**Calculated ionisation energy, band gap, mean nearest-neighbour distance and electron affinity of films that contain lead**

The ionisation energy, band gap, mean nearest-neighbour distance and electron affinity of 18 films that contain lead are collected here. Each value is the result of a calculation with PBEsol in the unnamed code.

\begin{tabular}{lrrrrrr}
\hline
crystal & crystal structure & film & ionisation energy (eV) & band gap (eV) & mean nearest-neighbour distance (Å) & electron affinity (eV) \\
\hline
CdPb3Te4(11-20) & R-3m & 11.2 Å & 4.7 & 0.63 & 2.9737 & 4.09 \\
Ca6Pb4S5F10(11-20) & – & 10 Å, Pb at the surface & 5.0 & 2.26 & 2.3742 & 2.77 \\
SnPbO3(110) & Cmcm & 12.4 Å & 5.6 & 1.68 & 2.1045 & 3.91 \\
Ca2PbF6(10-10) & P-3m1 & 13.7 Å & 6.6 & 4.73 & 2.2955 & 1.86 \\
WPbO4(001) & I4\_1/a & 6.0 Å & 7.2 & 3.45 & 1.9041 & 3.77 \\
Pb2SeS(10-10) & R-3m & 3.7 Å & 4.4 & 0.55 & 2.6954 & 3.82 \\
Pb3O4(100) & Pbam & 17.0 Å & 6.0 & 1.13 & 2.2282 & 4.88 \\
ZnPbO2(010) & P2\_1/m & 5.5 Å & 5.2 & 2.48 & 1.9265 & 2.71 \\
PbSbS2Br(100) & C2/m & 13.7 Å & 5.3 & 0.99 & 2.6480 & 4.31 \\
Sn2Pb3Te4Se(100) & I4mm & 8.9 Å & 4.5 & 0.43 & 2.9639 & 4.11 \\
Pb5Te2Se2S(010) & R3m & 8.8 Å & 4.8 & 0.99 & 2.8567 & 3.78 \\
Pb2Bi2Te5(010) & Cm & 12.7 Å & 4.8 & 0.84 & 2.9855 & 3.98 \\
CuPbAsO4(010) & P-1 & 11.4 Å & 5.7 & 2.02 & 1.8138 & 3.65 \\
MgPbSe2(110) & – & 9 Å, Mg at the surface & 4.8 & 1.13 & 2.6839 & 3.70 \\
MgPbO3(11-20) & R3c & 8.1 Å & 6.9 & 0.88 & 2.0577 & 6.01 \\
MgSn2Pb2Se5(100) & Imm2 & 8.3 Å & 4.5 & 0.83 & 2.7214 & 3.63 \\
Pb5Te3Se2(11-20) & R-3m & 4.5 Å & 4.7 & 1.19 & 2.9154 & 3.53 \\
Pb7Se2S5(100) & C2/m & 8.2 Å & 4.7 & 1.01 & 2.7337 & 3.72 \\
\hline
\end{tabular}

There is a broad trend in the table. A higher ionisation energy tends to go with a smaller mean nearest-neighbour distance, though not in every case. Not every crystal fits. Pb2Bi2Te5(010) has the higher ionisation energy (4.8 eV, against 4.4 eV for Pb2SeS(10-10)) but the larger mean nearest-neighbour distance (2.9855 Å, against 2.6954 Å).

The tendency also fails for Ca2PbF6(10-10) and ZnPbO2(010). With 6.6 eV against 5.2 eV, Ca2PbF6(10-10) has the higher ionisation energy, but its mean nearest-neighbour distance is larger: 2.2955 Å compared with 1.9265 Å for ZnPbO2(010). Among these crystals, Pb2Bi2Te5(010) has the largest mean nearest-neighbour distance (2.9855 Å) and CuPbAsO4(010) the smallest mean nearest-neighbour distance (1.8138 Å).